### Mean nearest-neighbour distance and density of crystals of three elements

Below are mean nearest-neighbour distance and density of 19 crystals of three elements. None of the values is measured. They were computed in VASP 6.6.1 with r2SCAN. Unlike the other columns, the mean atomic mass is taken from the formula.

| crystal | structure | mean nearest-neighbour distance (Å) | mean atomic mass (u) | density (g/cm³) |
|---|---|---|---|---|
| Zn2AsO5 | P-1 | 1.7877 | 36 | 4.846 |
| Ge3Sn2C7 | P3m1 | 1.8077 | 45 | 5.822 |
| CrOsO6 | P4/mbm | 1.8292 | 42 | 5.907 |
| Ti3WO8 | Cm | 1.9265 | 38 | 5.512 |
| AgSbO3 | R-3c | 2.0649 | 56 | 7.740 |
| NaMoO3 | cubic perovskite | 2.0946 | 33 | 4.787 |
| WMo3N2 | Pmm2 | 2.0963 | 83 | 11.511 |
| Nb2MoN3 | P-3m1 | 2.1841 | 54 | 8.503 |
| NaNbO2 | P6_3/mmc | 2.1904 | 37 | 5.648 |
| ZrTaN2 | P-3m1 | 2.2449 | 75 | 10.729 |
| Hf3CN2 | P2_1/m | 2.2531 | 96 | 13.481 |
| KLi3F4 | Pm-3m | 2.3110 | 17 | 2.286 |
| KCo2As2 | I4/mmm | 2.5053 | 61 | 5.322 |
| FeGePb | P4/mbm | 2.6254 | 112 | 9.798 |
| Ga3InAs4 | Pm-3m | 2.7173 | 78 | 6.452 |
| CdHgS2 | P4/mmm | 2.7462 | 94 | 7.542 |
| K3ScCl6 | Fm-3m | 2.7886 | 37 | 1.989 |
| Lu2YCd3 | P-3m1 | 3.1533 | 129 | 8.630 |
| Na2SnPb | P6_3/mmc | 3.1741 | 93 | 5.012 |

The trend is positive. A higher density usually comes with a higher mean atomic mass. Compare Nb2MoN3 with Na2SnPb. The density of Nb2MoN3 is higher, at 8.503 g/cm³ against 5.012 g/cm³. The mean atomic mass of Nb2MoN3 is lower, at 54 u against 93 u. This breaks the trend. Na2SnPb falls below Nb2MoN3 in density. It does so with the heavier atoms. The explanation is volume per atom: 30.8 Å³ for Na2SnPb, 10.5 Å³ for Nb2MoN3. Density is mean atomic mass divided by that volume. Another departure involves CrOsO6 and KCo2As2. With 5.907 g/cm³, CrOsO6 exceeds the 5.322 g/cm³ of KCo2As2 in density. The mean atomic mass of CrOsO6 still does not follow. At 42 u, it is lower than the 61 u of KCo2As2. The atoms of KCo2As2 are heavier on average. Still, KCo2As2 is the less dense of the two. Its atoms take up more room: 19.1 Å³ per atom against 11.9 Å³ for CrOsO6. Density is mean atomic mass over volume per atom. The larger volume therefore explains the result. No crystal here exceeds Hf3CN2 in density, at 13.481 g/cm³. None falls below K3ScCl6, at 1.989 g/cm³.